**Calculated minimum direct gap and electron affinity of films with (11-20) faces**

The table lists the minimum direct gap and electron affinity of 10 films with (11-20) faces, calculated with HSE06@PBE in GPAW. The crystal structures had previously been relaxed with r2SCAN.

```
crystal,crystal structure,film,minimum direct gap (eV),electron affinity (eV)
GaAlAs2(11-20),R3m,10.1 Å,1.781,4.07
LiNbO3(11-20),R3c,10.3 Å,5.119,3.05
AlSb(11-20),wurtzite,6.5 Å,1.594,4.22
KClO3(11-20),R3m,5.7 Å,7.132,0.82
GeTe(11-20),R3m,6.3 Å,1.082,4.16
In2AsP(11-20),R3m,6.3 Å,1.461,4.29
PbS(11-20),P6_3mc,8.2 Å,2.022,3.33
Al2AsP(11-20),R3m,5.9 Å,1.054,4.81
MgZnTe2(11-20),R3m,4.4 Å,3.410,2.77
Cs2PtC2(11-20),P-3m1,8.6 Å,1.620,1.46
```

At 4.81 eV, the electron affinity of Al2AsP(11-20) is the largest in the table. That of KClO3(11-20), 0.82 eV, is the smallest. On the whole, the electron affinity is smaller where the minimum direct gap is larger. Compare LiNbO3(11-20) with Cs2PtC2(11-20): the minimum direct gap is 5.119 eV and 1.620 eV respectively, so LiNbO3(11-20) has the larger minimum direct gap, yet its electron affinity is larger (3.05 eV against 1.46 eV). The mean electron affinity is 4.39 eV over the 3 crystals that contain arsenic and 2.83 eV over the remainder.